### Mean nearest-neighbour distance and surface energy computed for films with (10-11) faces

For 7 films with (10-11) faces, the mean nearest-neighbour distance and surface energy given below were obtained from PET-OMat-S calculations performed with UPET.

```
crystal,crystal structure,film,mean nearest-neighbour distance (Å),surface energy (J/m²)
Ru(10-11),hcp,8.2 Å,2.583,2.91
HfB2(10-11),P6/mmm,10.6 Å,2.007,2.72
Rh(10-11),hcp,8.2 Å,2.659,2.11
FeSn(10-11),P6/mmm,11.5 Å,2.584,1.27
Ni3S2(10-11),R32,8.1 Å,2.213,0.70
Ag2Au(10-11),CdI2 type,4.8 Å,2.915,0.68
Bi(10-11),R-3m,18.9 Å,3.114,0.30
```

Among the crystals considered, Ru(10-11) has the highest surface energy (2.91 J/m²) and Bi(10-11) the lowest (0.30 J/m²). The data indicate an inverse tendency: where the surface energy is higher, the mean nearest-neighbour distance is mostly smaller. Not all crystals follow this pattern. The surface energy is higher for Rh(10-11) (2.11 J/m²) than for Ni3S2(10-11) (0.70 J/m²), whereas the mean nearest-neighbour distance of Rh(10-11) (2.659 Å) is larger than that of Ni3S2(10-11) (2.213 Å).